The density and mean nearest-neighbour distance given here for 8 crystals that contain boron were obtained by calculation, with PET-OMAD-S as the method and UPET as the code.

\begin{tabular}{lrrr}
\hline
crystal & structure & density (g/cm³) & mean nearest-neighbour distance (Å) \\
\hline
SrTiB4C4 & P4/m & 3.904 & 1.7360 \\
KCu2BN2 & I4/mmm & 4.904 & 1.8494 \\
AlGa2BN4 & P3m1 & 4.936 & 1.7837 \\
Ga3BAs4 & P-43m & 5.358 & 2.2546 \\
B8Sb3As4N & P3m1 & 5.564 & 2.0302 \\
GaB3Sb2As2 & P3m1 & 5.759 & 2.1746 \\
YRu3B2 & P6/mmm & 8.921 & 2.3088 \\
Ta4BC & P4/mcc & 15.858 & 2.3998 \\
\hline
\end{tabular}

The highest density in this set belongs to Ta4BC (15.858 g/cm³), and the lowest density belongs to SrTiB4C4 (3.904 g/cm³). For most pairs of crystals in the table, the one whose density is higher also has the larger mean nearest-neighbour distance. The comparison between AlGa2BN4 and KCu2BN2 departs from this pattern, since AlGa2BN4 has the higher density, 4.936 g/cm³ against 4.904 g/cm³, while its mean nearest-neighbour distance is smaller, 1.7837 Å against 1.8494 Å.